### Crystals of space group P4/nmm that contain bismuth: lattice parameter a, density and formation energy

For 8 crystals of space group P4/nmm that contain bismuth, the table gives lattice parameter a, density and formation energy. The values come from PET-MAD-S 1.6 calculations that I run in UPET 0.3.1. No calculation goes into the mean atomic mass. The formula fixes it.

| crystal | mean atomic mass (u) | a (Å) | density (g/cm³) | formation energy (eV/atom) |
|---|---|---|---|---|
| RbZnBi | 119.94 | 4.842 | 6.013 | -0.36 |
| NaZnBi | 99.12 | 4.548 | 6.416 | -0.29 |
| KZnBi | 104.49 | 4.763 | 5.661 | -0.38 |
| CaCdBiF | 95.12 | 4.374 | 6.943 | -1.76 |
| BaCdBiF | 119.43 | 4.647 | 7.351 | -1.96 |
| CaZnBiF | 83.36 | 4.203 | 6.593 | -1.77 |
| CsZnBi | 135.76 | 4.903 | 6.288 | -0.36 |
| CaMgBiF | 73.09 | 4.392 | 5.434 | -1.95 |

The mean atomic mass and the lattice parameter a mostly go together. A higher mean atomic mass usually comes with a larger lattice parameter a. Compare CaCdBiF with CaMgBiF. The mean atomic mass is 95.12 u for CaCdBiF and 73.09 u for CaMgBiF. The lattice parameter a is 4.374 Å and 4.392 Å. So CaCdBiF has the higher mean atomic mass and yet the smaller lattice parameter a. Averaged over the crystals that contain calcium, 3 in all, the lattice parameter a is 4.323 Å. For the rest it is 4.741 Å. With one element going down a group (NaZnBi 4.548 Å, KZnBi 4.763 Å, RbZnBi 4.842 Å, CsZnBi 4.903 Å), the lattice parameter a rises step by step. CsZnBi has the largest lattice parameter a in the table, 4.903 Å, and CaZnBiF the smallest, 4.203 Å.